### Exercise: band gap, ionisation energy and electron affinity for a set of films with (110) faces

The values in the table were not taken from experiment but calculated with HSE06@PBE in GPAW: they gave the band gap, ionisation energy and electron affinity of 13 films with (110) faces. The calculations started from structures that had been relaxed with PBEsol.

```
crystal        crystal structure                     film  band gap (eV)  ionisation energy (eV)  electron affinity (eV)
Sn2SeS3(110)                Imm2                   10.5 Å            1.5                   6.418                     4.9
BP(110)              zinc blende                    9.6 Å            1.2                   6.007                     4.8
RuS2(110)                   Pa-3                    7.9 Å            0.6                   5.265                     4.6
AlGaInP3(110)             C222_1                   15.9 Å            1.4                   5.565                     4.2
LiInSe2(110)               I-42d                    8.4 Å            2.8                   6.629                     3.9
AlGaO3(110)                 C2/m                   11.6 Å            3.7                   7.241                     3.5
SnC(110)             zinc blende          8.9 Å, H-capped            2.5                   4.954                     2.4
BaSrTe2(110)                   –  10 Å, Sr at the surface            2.4                   4.810                     2.4
ZrHfO4(110)               I4_1/a                    5.4 Å            4.8                   6.423                     1.7
Li4PC2N3(110)               Amm2                    6.0 Å            3.8                   5.302                     1.5
RbCl(110)              CsCl type                    8.2 Å            5.4                   6.451                     1.0
CsRbCl2(110)              P4/mmm                   13.5 Å            5.8                   6.748                     0.9
KF(110)                rock salt                    3.8 Å            6.8                   7.618                     0.8
```

Of all entries, KF(110) had the largest band gap (6.8 eV) and RuS2(110) the smallest band gap (0.6 eV). Crystals with a larger electron affinity mostly had a smaller band gap, though the tendency was not strict. For Sn2SeS3(110) compared with RuS2(110), the tendency was reversed. The electron affinity was 4.9 eV against 4.6 eV, while the band gap was 1.5 eV against 0.6 eV, so Sn2SeS3(110) had the larger electron affinity and still the larger band gap.